Here we collect the electron affinity, mean nearest-neighbour distance and layer spacing of 13 sheets that contain sulfur. The values come from calculations with PBE+D3(BJ), run in the unnamed code.

| crystal | form | electron affinity (eV) | mean nearest-neighbour distance (Å) | layer spacing (Å) |
|---|---|---|---|---|
| PtS2 | 4 layers | 4.9 | 2.393 | 4.7142 |
| AsPS3 | 2 layers | 3.9 | 2.169 | 4.7297 |
| Li3AlGa2S6 | 2 layers | 4.5 | 2.325 | 5.0119 |
| Cu2WS4 | 2 layers | 4.2 | 2.260 | 5.0964 |
| HfSeS | 5 layers | 5.1 | 2.584 | 5.9302 |
| Hf4Se3S5 | 2 layers | 5.2 | 2.572 | 5.9418 |
| WMoS4 | 2 layers | 4.1 | 2.403 | 6.0432 |
| WS2 | 3 layers | 4.0 | 2.409 | 6.0811 |
| WMoSe2S2 | 2 layers | 4.0 | 2.443 | 6.2650 |
| W2SeS3 | 2 layers | 4.1 | 2.429 | 6.2849 |
| InS | 4 layers | 4.9 | 2.534 | 8.0717 |
| Sb4Se3S3 | 3 layers | 5.0 | 2.724 | 9.5384 |
| Bi2S2O | 2 layers | 4.4 | 2.504 | 13.8552 |

In this table, the layer spacing of Bi2S2O is the largest, at 13.8552 Å. That of PtS2 is the smallest, at 4.7142 Å. In most cases, a larger layer spacing comes with a larger mean nearest-neighbour distance. An exception is W2SeS3. Its layer spacing of 6.2849 Å is larger than the 5.9302 Å of HfSeS. Its mean nearest-neighbour distance of 2.429 Å is smaller than the 2.584 Å of HfSeS.